With PBE+D3(BJ) in the unnamed plane-wave code, the density and volume per atom were calculated for 18 crystals of space group P-6m2 that contain nitrogen, and the table collects the results.

| crystal | density (g/cm³) | volume per atom (Å³) |
|---|---|---|
| ZnGeN2 | 5.33 | 12.9 |
| InB7N8 | 2.88 | 10.9 |
| Al4B4As3PN4 | 3.27 | 14.7 |
| AlBN2 | 2.24 | 12.2 |
| AlB2N3 | 2.34 | 10.7 |
| CdSiN2 | 4.90 | 14.3 |
| AlB7N8 | 2.24 | 9.9 |
| InBAsN | 4.96 | 18.0 |
| MgSiN2 | 2.59 | 12.9 |
| AlB3N4 | 2.32 | 10.3 |
| B7SbN8 | 3.01 | 10.7 |
| Li2TaNbN2Cl2 | 6.33 | 12.7 |
| LiNbNCl | 4.89 | 12.7 |
| TaMoN2Cl2 | 7.15 | 14.5 |
| ScB7N8 | 2.44 | 9.9 |
| B4PN3 | 2.27 | 10.6 |
| GaBAsN | 4.46 | 15.8 |
| InB5N6 | 3.06 | 11.4 |

Crystals with a higher density tend to have a larger volume per atom as well. The tendency does not hold for Li2TaNbN2Cl2 and Al4B4As3PN4: the density of Li2TaNbN2Cl2 is higher (6.33 g/cm³ against 3.27 g/cm³), but its volume per atom, 12.7 Å³, is smaller than that of Al4B4As3PN4, 14.7 Å³. The density of a crystal follows from its mean atomic mass in u divided by its volume per atom in Å³, times 1.6605 for a result in g/cm³. Although the density of CdSiN2 (4.90 g/cm³) is close to that of InBAsN (4.96 g/cm³), their volume per atom differs clearly: 14.3 Å³ against 18.0 Å³.